Computed volume per atom and density for crystals of space group P6_3/mmc

For 14 crystals of space group P6_3/mmc, the volume per atom and density were computed with PBE using VASP, and the results are given in the table. No calculation is involved in the mean atomic mass, which is obtained from the formula of each crystal.

| crystal | mean atomic mass (u) | volume per atom (Å³) | density (g/cm³) |
|---|---|---|---|
| Mg3O | 22 | 19.04 | 1.94 |
| CaBC | 21 | 10.38 | 3.36 |
| Si2B2C | 18 | 8.76 | 3.40 |
| Al4Cu | 34 | 15.67 | 3.63 |
| Si3Ge | 39 | 17.37 | 3.75 |
| CsB3 | 41 | 17.31 | 3.96 |
| TiO3 | 24 | 8.30 | 4.79 |
| ZrAl2N3 | 31 | 10.10 | 5.13 |
| As2Se | 76 | 21.76 | 5.82 |
| SnAs2Se | 87 | 23.17 | 6.23 |
| Sn3C | 92 | 24.24 | 6.30 |
| ZrC | 52 | 13.50 | 6.35 |
| Sn2F | 85 | 21.80 | 6.51 |
| SiBiS | 90 | 21.31 | 6.99 |

Values of the volume per atom extend from 24.24 Å³ in the case of Sn3C to 8.30 Å³ in the case of TiO3. In most cases, a crystal with a larger volume per atom than another also has the higher mean atomic mass of the two. Compared with ZrC, Mg3O has a larger volume per atom (19.04 Å³ versus 13.50 Å³) but a lower mean atomic mass (22 u versus 52 u), contrary to the general pattern. A mean volume per atom of 23.07 Å³ is found for the 3 crystals that contain tin, against 14.86 Å³ for all others in the table.